This table reports calculated maximum shift of a host atom, density of states near the Fermi level, outward shift of the neighbours and defect formation energy for 13 point defects in crystals that contain titanium. The calculations used PBEsol in VASP 6.6.1.

| crystal | crystal structure | defect | max. shift of a host atom (Å) | DOS within 0.4 eV of the Fermi level (states/eV per atom) | mean outward shift of neighbours (Å) | defect formation energy (eV) |
|---|---|---|---|---|---|---|
| Ti2NbWO8 | Cmmm | O vacancy (next to 1 Nb and 2 Ti), cell of 23 atoms | 0.36 | 0.5 | 0.318 | 6.0 |
| TiMo3CN3 | P3m1 | Mo vacancy (site 2 of 3), cell of 31 atoms | 0.27 | 0.4 | 0.075 | 4.8 |
| Ti5CN4 | C2/m | Ti vacancy (next to 6 N), cell of 29 atoms | 0.11 | 0.3 | 0.078 | 4.0 |
| Hf2TiC2N | I4mm | N vacancy, cell of 29 atoms | 0.10 | 0.2 | 0.075 | 3.6 |
| TiAl2CoNi2 | Amm2 | Al vacancy (next to 4 Al, 4 Co, 4 Ni and 2 Ti), cell of 23 atoms | 0.10 | 0.7 | -0.004 | 3.1 |
| TiAlRu2 | P4/mmm | Ru vacancy, cell of 31 atoms | 0.04 | 0.6 | -0.026 | 2.4 |
| TiMoN2 | P3m1 | Mo vacancy (site 2 of 2), cell of 31 atoms | 0.12 | 0.5 | 0.037 | 1.5 |
| Ti2AlCu | Pmmm | Ti-on-Al antisite, cell of 32 atoms | 0.04 | 1.0 | 0.006 | 1.1 |
| Ti2TaNbSi8 | Cm | Nb-on-Ti antisite, cell of 24 atoms | 0.04 | 0.4 | 0.028 | 0.6 |
| ZrTiSeC | R3m | Ti-on-Zr antisite, cell of 28 atoms | 0.08 | 0.4 | -0.050 | 0.4 |
| Ti3Al5 | Pmmm | Ti-on-Al antisite (site 1 of 4), cell of 32 atoms | 0.04 | 0.7 | -0.013 | 0.1 |
| TiWMoC2 | R3m | C vacancy (next to 3 Mo and 3 W), cell of 34 atoms | 0.09 | 0.5 | -0.048 | -0.8 |
| TiCrC2 | R-3m | Ti-on-Cr antisite, cell of 28 atoms | 0.04 | 0.5 | 0.041 | -1.7 |

Across the table, defect formation energy and outward shift of the neighbours tend to increase together: crystals with a higher defect formation energy mostly have a larger outward shift of the neighbours. The Ru vacancy in TiAlRu2 and the Ti-on-Cr antisite in TiCrC2 depart from this tendency. The Ru vacancy in TiAlRu2 has the higher defect formation energy (2.4 eV against -1.7 eV), yet its outward shift of the neighbours (-0.026 Å) is smaller than that of the Ti-on-Cr antisite in TiCrC2 (0.041 Å). The outward shift of the neighbours of the O vacancy in Ti2NbWO8, 0.318 Å, is the largest outward shift of the neighbours in the set. At the other end lies the Ti-on-Zr antisite in ZrTiSeC, with -0.050 Å.